# Calculated density and volume per atom for crystals of space group Pm-3m

This table lists the density and volume per atom of 12 crystals of space group Pm-3m, as calculated with PET-OMat-S in UPET. No calculation is involved in the mean atomic mass, which is taken from the formula.

| crystal | density (g/cm³) | mean atomic mass (u) | volume per atom (Å³) |
|---|---|---|---|
| Ta4PC3 | 13.07 | 98.9 | 12.56 |
| GaNi3N | 8.02 | 52.0 | 10.76 |
| VCo3N | 7.55 | 48.3 | 10.63 |
| Mn3ZnN | 7.40 | 48.8 | 10.96 |
| MnFe3N | 7.33 | 47.3 | 10.72 |
| As | 6.10 | 74.9 | 20.38 |
| CoRu3Si8 | 5.52 | 48.9 | 14.71 |
| SrCd3F8 | 5.50 | 48.1 | 14.51 |
| Ni3RuSi8 | 5.05 | 41.8 | 13.76 |
| Mg3CdO4 | 4.71 | 31.2 | 10.98 |
| Al3InP4 | 3.77 | 40.0 | 17.59 |
| K3IO | 2.78 | 52.0 | 31.11 |

Of all entries, K3IO has the largest volume per atom, at 31.11 Å³, and VCo3N the smallest, at 10.63 Å³. The table shows a tendency for a higher density to go along with a smaller volume per atom. Ta4PC3 and MnFe3N go against this tendency. The density of Ta4PC3 is higher (13.07 g/cm³ against 7.33 g/cm³), but its volume per atom is larger (12.56 Å³ against 10.72 Å³). Ta4PC3 takes up more room per atom than MnFe3N, yet it is denser. The reason is the mean atomic mass, 98.9 u for Ta4PC3 against 47.3 u for MnFe3N, since density equals mean atomic mass over volume per atom. Volume per atom averages 10.77 Å³ among the 4 crystals that contain nitrogen and 16.95 Å³ among the others.